**Computed band gap and volume per atom in crystals that contain magnesium**

Calculations with rSCAN in VASP 6.6.1 give the band gap and volume per atom of the 17 crystals that contain magnesium listed here. Mean atomic masses are given for reference. They follow from the chemical formulas and are not results of the calculations.

| crystal | structure | band gap (eV) | volume per atom (Å³) | mean atomic mass (u) |
|---|---|---|---|---|
| LaMg | CsCl type | 0.0 | 31.321 | 81.6 |
| BaCaMg4Sb4 | P2/m | 1.1 | 30.638 | 76.2 |
| Mg3Sb2 | P-3m1 | 0.5 | 26.192 | 63.3 |
| Mg2AlTl | F-43m | 0.0 | 22.390 | 70.0 |
| MgSiAs2 | R-3m | 0.0 | 18.740 | 50.6 |
| Mg2ScSe3F | P-6m2 | 1.8 | 18.332 | 49.9 |
| MgGeSeC | Pmm2 | 0.5 | 18.083 | 47.0 |
| MgGeCS | Pmm2 | 0.8 | 16.723 | 35.3 |
| Mg2PdPt | Heusler | 0.0 | 15.514 | 87.5 |
| Lu2MgC2 | P-3m1 | 0.0 | 15.048 | 79.7 |
| MgC2 | I4/mmm | 2.0 | 12.126 | 16.1 |
| MgCdO2 | P4/mmm | 1.0 | 11.578 | 42.2 |
| MgTi4O8 | R-3m | 0.0 | 11.205 | 26.4 |
| MgO | P6_3/mmc | 4.1 | 10.882 | 20.2 |
| MgZnMo2O8 | P2 | 2.7 | 10.813 | 34.1 |
| MgCO3 | R-3c | 5.7 | 9.166 | 16.9 |
| Mg2SiGeO6 | C2/m | 4.5 | 8.580 | 24.5 |

Crystals with a larger band gap tend to have a lower mean atomic mass. BaCaMg4Sb4 and MgTi4O8 go against this tendency. The band gap of BaCaMg4Sb4 is larger (1.1 eV against 0.0 eV), while its mean atomic mass is higher: 76.2 u against 26.4 u. On average, the band gap is 3.0 eV for the 6 crystals that contain oxygen and 0.6 eV for the rest.